### Computed defect formation energy and outward shift of the neighbours for oxygen vacancies

This table holds calculated defect formation energy and outward shift of the neighbours for 8 oxygen vacancies, obtained with MACE-MPA-0 in MACE 0.3.16.

```
crystal    crystal structure                                                                              defect  defect formation energy (eV)  mean outward shift of neighbours (Å)
SiGeSn2O8               Cmmm                                          O vacancy (next to 1 Si), cell of 23 atoms                         3.903                                   0.2
BaSnO3                  Cmmm  O vacancy (site 1 of 2), −1.2% biaxial strain in the (110) plane, cell of 29 atoms                         3.997                                   0.0
CaSO4                 Pmn2_1                                           O vacancy (site 1 of 3), cell of 23 atoms                         2.944                                  -0.2
Si2N2O                Cmc2_1                                                         O vacancy, cell of 29 atoms                         6.116                                  -0.2
SiGe2SnO8               Cmm2                                 O vacancy (next to 2 Ge and 1 Si), cell of 23 atoms                         4.291                                   0.1
ZrHf2TiO8              I-42m                                           O vacancy (3-fold site), cell of 23 atoms                         5.380                                   0.1
SrCaRu2O6               Amm2                                           O vacancy (site 2 of 4), cell of 29 atoms                         3.740                                   0.1
Mg4ZnO5                 C2/m                                 O vacancy (next to 4 Mg and 2 Zn), cell of 29 atoms                         5.908                                   0.0
```

Of all entries, the defect formation energy was highest for the O vacancy in Si2N2O (6.116 eV) and lowest for the O vacancy in CaSO4 (2.944 eV). We saw no clear link between the defect formation energy and the outward shift of the neighbours of these crystals.

The defects carried no charge. Their energies assumed atoms were exchanged with the pure elements.